This table covers 9 crystals of three elements. Its columns hold the density, formation energy and volume per atom, which we obtain from PBEsol calculations in VASP 6.6.1. The mean atomic mass does not come from the calculations. It follows from the formula.

```
crystal           density (g/cm³)  formation energy (eV/atom)  mean atomic mass (u)  volume per atom (Å³)
GaIn2N3 (Cm)                6.727                      -0.176                 56.90                 14.04
NaBC (P6_3/mmc)             2.681                      -0.032                 15.27                  9.46
KSnAs (P6_3/mmc)            3.938                      -0.176                 77.58                 32.72
Ti2TaB6 (R-3m)              7.319                      -1.023                 37.95                  8.61
TaNb5As6 (Amm2)             8.845                      -0.721                 91.25                 17.13
NbCrP8 (C2)                 4.141                      -0.374                 39.27                 15.75
VW3N5 (Cm)                 12.175                      -0.598                 74.72                 10.19
SiPb2C (P-4m2)              7.924                       1.099                113.62                 23.81
Ti2Si3Ge (Aem2)             4.844                      -0.424                 42.10                 14.43
```

The volume per atom and the mean atomic mass mostly go up together in this table. The tendency fails for NbCrP8 against VW3N5: the volume per atom of NbCrP8 is larger (15.75 Å³ versus 10.19 Å³), and still its mean atomic mass is lower (39.27 u versus 74.72 u). Of all entries, KSnAs shows the largest volume per atom (32.72 Å³), while Ti2TaB6 shows the smallest volume per atom (8.61 Å³).